The formation energies of crystals of space group P-3m1 that contain oxygen from calculation

The calculations used SevenNet-l3i5 as implemented in SevenNet 0.13.0. They were carried out for 10 crystals of space group P-3m1 that contain oxygen. The table gives the resulting formation energies. The mean atomic mass is not a result of the calculations. It follows from the formula. Whether all of these crystals can be made is not settled by calculations of this kind. Some are known only on paper.

```
crystal	formation energy (eV/atom)	mean atomic mass (u)
MgNb2Pb3O9	-2.025	65.05
ZnSn2O3	-0.906	58.47
Ba3Nb2SnO9	-2.554	57.37
K3Ta2NbO9	-2.591	47.74
Sr3Zr2NbO9	-3.024	45.48
HfSiO4	-2.911	45.10
Ca9Ge2SnO3	-1.587	44.84
ZnCu2O3	-0.671	40.08
Mg2ZnO3	-2.235	27.00
ScAl3O6	-3.074	22.19
```

Sorted by formation energy, the table starts with ScAl3O6 at −3.074 eV/atom. It ends with ZnCu2O3 at −0.671 eV/atom. The mean atomic masses and the formation energies of these crystals appear unrelated. A similar mean atomic mass does not imply a similar formation energy. HfSiO4 has 45.10 u and Ca9Ge2SnO3 has 44.84 u. The formation energies are −2.911 eV/atom and −1.587 eV/atom.